# Table of change in volume per atom and distance to the site's neighbours for point defects in crystals that contain oxygen

For 8 point defects in crystals that contain oxygen, I computed the change in volume per atom and distance to the site's neighbours with SIESTA 5.4.2 at the PBE level, and the results are collected in the following table.

| crystal | crystal structure | defect | change in volume (%) | mean distance to neighbours (Å) |
|---|---|---|---|---|
| Ta2O5 | Cmmm | 20% F | 3.70 | 2.22 |
| Li2NbBiO6 | R-3 | 8.33% P | 17.31 | 2.01 |
| ZrO2 | Ccce | 25% F, +1.5% biaxial strain in the (110) plane | 1.25 | 2.25 |
| K2TaNbO6 | P4/mmm | 16.7% Cl | 14.00 | 2.31 |
| SiO2 | C2 | Ga-doped, cell of 24 atoms | 0.46 | 1.86 |
| CdHClO | P6_3mc | F-doped, cell of 32 atoms | 3.01 | 1.07 |
| SiBi12O20 | I23 | H-doped, cell of 33 atoms | -0.77 | 2.24 |
| KLaO2 | R-3m | 14.3% Zr | -3.56 | 2.20 |

At 2.31 Å, the distance to the site's neighbours of K2TaNbO6 with 16.7% Cl is the largest in the set. The smallest distance to the site's neighbours belongs to F-doped CdHClO, with 1.07 Å. Sorting the crystals by change in volume per atom does not bring their distances to the site's neighbours into any recognizable pattern.